**Point defects in crystals that contain chromium: outward shift of the neighbours, defect formation energy and maximum shift of a host atom**

Below are the outward shift of the neighbours, defect formation energy and maximum shift of a host atom of 11 point defects in crystals that contain chromium. None of these numbers are measured. They come from PBE calculations done in VASP.

| crystal | crystal structure | defect | mean outward shift of neighbours (Å) | defect formation energy (eV) | max. shift of a host atom (Å) |
|---|---|---|---|---|---|
| Cr3Si | Pm-3n | Si-on-Cr antisite, cell of 32 atoms | 0.01 | 0.5 | 0.023 |
| Cr2MoSi6 | C222 | Cr-on-Mo antisite, cell of 36 atoms | -0.04 | 0.2 | 0.049 |
| CrSiTe3 | – | Si-on-Cr antisite, sheet, cell of 30 atoms | 0.05 | 0.9 | 0.058 |
| NbCr2 | cubic Laves | Cr vacancy, cell of 23 atoms | -0.07 | 2.6 | 0.074 |
| CrAuS2 | R-3m | Au vacancy, cell of 27 atoms | -0.06 | 0.6 | 0.086 |
| TaCrO4 | Cmmm | Ta-on-Cr antisite, −3% biaxial strain in the (001) plane, cell of 24 atoms | 0.01 | -0.6 | 0.102 |
| ZnCr2Se4 | spinel | Cr vacancy, cell of 27 atoms | 0.04 | 2.9 | 0.128 |
| LiCrO2 | C2/m | O vacancy, cell of 31 atoms | 0.04 | 4.7 | 0.133 |
| KCrS2 | R-3m | S vacancy, cell of 27 atoms | 0.16 | 3.1 | 0.157 |
| CrAl3O6 | R3 | Al vacancy (site 1 of 3), cell of 39 atoms | 0.17 | 7.0 | 0.229 |
| CrInH2O4 | Pm | In vacancy, cell of 31 atoms | 0.13 | 3.3 | 0.309 |

The defect formation energy and the maximum shift of a host atom broadly move together here. A higher defect formation energy usually means a larger maximum shift of a host atom, though not in every case. The trend does not hold everywhere. The Si-on-Cr antisite in CrSiTe3 has a higher defect formation energy than the Ta-on-Cr antisite in TaCrO4 (0.9 eV vs. -0.6 eV), and still its maximum shift of a host atom (0.058 Å) is smaller than that of the Ta-on-Cr antisite in TaCrO4 (0.102 Å). All defects here are neutral. Their energies refer to atoms exchanged with the pure elements.